The table below lists 13 elemental crystals with their volume per atom, Fermi velocity and density of states near the Fermi level. All values were calculated with PW91 in SIESTA 5.4.2.

<table>
<tr><th>crystal</th><th>structure</th><th>volume per atom (Å³)</th><th>mean Fermi velocity (×10⁵ m/s)</th><th>DOS within 0.2 eV of the Fermi level (states/eV per atom)</th></tr>
<tr><td>Ag</td><td>bcc</td><td>18.054</td><td>14.006</td><td>0.282</td></tr>
<tr><td>Al</td><td>fcc</td><td>16.568</td><td>15.014</td><td>0.389</td></tr>
<tr><td>Na</td><td>fcc</td><td>36.618</td><td>11.062</td><td>0.443</td></tr>
<tr><td>Na</td><td>C2/m</td><td>36.574</td><td>10.382</td><td>0.456</td></tr>
<tr><td>Bi</td><td>Pm-3m</td><td>35.449</td><td>16.720</td><td>0.557</td></tr>
<tr><td>Co</td><td>P6_3/mmc</td><td>10.870</td><td>3.317</td><td>0.910</td></tr>
<tr><td>Nb</td><td>P6/mmm</td><td>18.521</td><td>4.473</td><td>0.998</td></tr>
<tr><td>Ir</td><td>P6_3/mmc</td><td>14.635</td><td>5.400</td><td>1.081</td></tr>
<tr><td>Co</td><td>fcc</td><td>10.879</td><td>3.787</td><td>1.160</td></tr>
<tr><td>Ta</td><td>fcc</td><td>18.852</td><td>5.581</td><td>1.221</td></tr>
<tr><td>W</td><td>fcc</td><td>16.566</td><td>4.723</td><td>1.299</td></tr>
<tr><td>Ta</td><td>bcc</td><td>18.208</td><td>5.934</td><td>1.350</td></tr>
<tr><td>Pt</td><td>fcc</td><td>15.665</td><td>4.097</td><td>1.882</td></tr>
</table>

On the whole, a higher Fermi velocity goes with a larger volume per atom in this table. Expect some exceptions. An example that breaks the pattern: Al (Fermi velocity 15.014 ×10⁵ m/s, volume per atom 16.568 Å³) and Ta (fcc) (Fermi velocity 5.581 ×10⁵ m/s, volume per atom 18.852 Å³). Although the Fermi velocity of Al is higher, its volume per atom is smaller. Na (fcc) comes out on top in volume per atom, at 36.618 Å³, while Co (P6_3/mmc) sits at the bottom with 10.870 Å³.